Calculated volume per atom, maximum zone-centre phonon frequency without LO shift and minimum optical phonon frequency for crystals of four elements

The table lists the volume per atom, maximum zone-centre phonon frequency without LO shift and minimum optical phonon frequency of 18 crystals of four elements, calculated with PET-MAD-S 1.6 in UPET 0.3.1.

| crystal | volume per atom (Å³) | max. phonon at Γ, no LO shift (cm⁻¹) | min. optical phonon at Γ (cm⁻¹) |
|---|---|---|---|
| Cu2GeTe2S (P3m1) | 19.9 | 208 | -104.4 |
| GeBi2Te2Se2 (I-4m2) | 31.3 | 135 | -127.2 |
| LiAlPF (P6_3mc) | 13.4 | 722 | -152.3 |
| AlGaIn4Sb6 (P3m1) | 33.0 | 310 | 23.1 |
| LaAlGaSb3 (P3m1) | 34.5 | 303 | 30.9 |
| Li2NbSbO6 (R-3) | 10.5 | 843 | 102.7 |
| ZrTi2VSi4 (Pmm2) | 15.3 | 413 | 18.0 |
| In2B2AsP3 (Pmm2) | 18.4 | 648 | 68.5 |
| YAl4InN6 (P3m1) | 12.4 | 846 | 41.8 |
| Ti2NbRu4W (Pmmm) | 14.9 | 338 | -29.4 |
| GaBSbP (P3m1) | 19.2 | 674 | 84.4 |
| InCuAuSn (P3m1) | 20.5 | 200 | 76.8 |
| Sc2Sn2Te4Se (Cm) | 30.9 | 222 | 14.2 |
| Ti3Mo3C2N4 (P3m1) | 10.1 | 625 | 93.8 |
| RbYCdN2 (P-4m2) | 23.7 | 409 | 48.1 |
| InCuAu2Sn4 (Pmn2_1) | 23.2 | 194 | -29.4 |
| Al2GaAsN2 (I-4m2) | 14.0 | 626 | 144.8 |
| Ta2NbCN2 (P-6m2) | 11.1 | 699 | 100.6 |

Ranked by volume per atom, the crystals largely fall in the reverse order in maximum zone-centre phonon frequency without LO shift, but the match is not exact. The tendency does not hold for LiAlPF and Ti3Mo3C2N4. Although LiAlPF has a larger volume per atom (13.4 Å³ against 10.1 Å³), its maximum zone-centre phonon frequency without LO shift is higher (722 cm⁻¹ against 625 cm⁻¹).

Negative phonon frequencies in the table correspond to imaginary modes. They mark the structure as unstable in the form considered here.